For each of 8 sheets that contain selenium, the table shows the layer spacing and minimum direct gap. These figures were computed with vdW-DF-cx, using SIESTA.

```
crystal                      form  layer spacing (Å)  minimum direct gap (eV)
GaSe         parallel, Se over Se             8.7595                      1.8
WSeS                     3 layers             6.3354                      0.7
PtSnSe3S                 2 layers             5.5738                      1.1
Ge2SeS                   2 layers             5.2409                      1.1
GaInSe2                  3 layers             8.2835                      0.9
Bi2TeSe2  turned 180°, Se over Se            10.9772                      1.1
MgIn2Se4                 2 layers            13.2952                      0.5
InSe                     2 layers             8.3510                      1.1
```

No clear trend links the layer spacings to the minimum direct gaps in these data. Among these crystals, GaSe has the largest minimum direct gap (1.8 eV) and MgIn2Se4 the smallest minimum direct gap (0.5 eV).